Calculated maximum atomic spin moment and mean nearest-neighbour distance for 8 crystals of space group P-6m2. Method: r2SCAN. Code: VASP 6.6.1.

| crystal | max. spin moment of an atom (μB) | mean nearest-neighbour distance (Å) |
|---|---|---|
| LaNi4Au | 0.37 | 2.557 |
| Co6NiAg | 1.93 | 2.467 |
| Hf6VSiC4 | 1.82 | 2.366 |
| NiAg9 | 0.54 | 2.811 |
| Th2CoAu3 | 1.79 | 2.860 |
| Co6WMo | 0.81 | 2.482 |
| In2CuGeO6 | 0.73 | 1.948 |
| VAg2PbO4 | 1.23 | 2.092 |

Maximum atomic spin moment runs from 0.37 μB for LaNi4Au up to 1.93 μB for Co6NiAg. Mean nearest-neighbour distance shows no clear dependence on maximum atomic spin moment in these rows.